This section reports the band gaps of 8 crystals of space group P4/mmm that contain chlorine. The values were computed at the PBE level using FLEUR MaX-R8.1. Structural relaxation preceded these calculations and was done with PBEsol. The mean atomic mass is determined by the formula and does not depend on the calculations.

| crystal | mean atomic mass (u) | band gap (eV) |
|---|---|---|
| CsKCl2 | 60.7 | 4.7 |
| K2BrCl | 48.4 | 4.5 |
| Rb2PtCl4 | 72.5 | 2.0 |
| Y3ClO4 | 45.8 | 1.6 |
| Cs2LiBiCl6 | 69.4 | 1.4 |
| Cs2SnPbCl6 | 80.4 | 1.2 |
| Cs2CdPbCl6 | 79.8 | 1.1 |
| Sr2SbCl | 83.1 | 0.0 |

The band gap ranges from 0.0 eV for Sr2SbCl to 4.7 eV for CsKCl2. In general, the band gap falls as the mean atomic mass rises, though not in every case. CsKCl2 and Y3ClO4 run against this tendency. CsKCl2 has the higher mean atomic mass (60.7 u against 45.8 u), yet its band gap is larger (4.7 eV against 1.6 eV). Whether each of these crystals can actually be made is not shown by such calculations. Some are known only on paper.